Listed below are the minimum optical phonon frequency, maximum zone-centre phonon frequency without LO shift and volume per atom of 13 crystals of four elements, as calculated in UPET with PET-OMat-S.

```
crystal,min. optical phonon at Γ (cm⁻¹),"max. phonon at Γ, no LO shift (cm⁻¹)",volume per atom (Å³)
Ag3Bi2PS6 (P-3m1),-246.8,261.2,21.0
Sr2InPS6 (Pmm2),-204.6,477.9,24.7
Sr2ZnOsO6 (P4/mmm),-136.0,685.5,13.1
ZrTaNbN3 (Imm2),-120.3,560.4,11.3
La2VCuO6 (P4/mmm),-89.5,621.8,12.1
AlMo2Si2N5 (R3m),-77.1,810.3,9.0
BaNiSnTe4 (I-4),-25.5,200.3,32.5
AlInAu2O4 (R-3m),44.0,660.4,13.3
Ti4Cr2CN (P-3m1),45.0,596.4,12.8
MgCdNF (P3m1),70.4,549.4,16.0
Mg2Zn3CdO6 (R3),78.1,562.5,13.0
Ti2Pt2Si3Ge (Pm),79.1,385.9,15.8
Ba2TiMoO6 (Fm-3m),119.5,722.4,13.6
```

Among these crystals, the volume per atom is largest for BaNiSnTe4 (32.5 Å³) and smallest for AlMo2Si2N5 (9.0 Å³). Crystals with a larger volume per atom tend to have a lower maximum zone-centre phonon frequency without LO shift, although the relation is not strict. Ba2TiMoO6 departs from this tendency: its volume per atom is larger than that of ZrTaNbN3 (13.6 Å³ against 11.3 Å³), yet its maximum zone-centre phonon frequency without LO shift is higher (722.4 cm⁻¹ against 560.4 cm⁻¹). Where a frequency in this table is listed as negative, it represents an imaginary mode. Such a mode implies that the structure cannot be stable in its present form.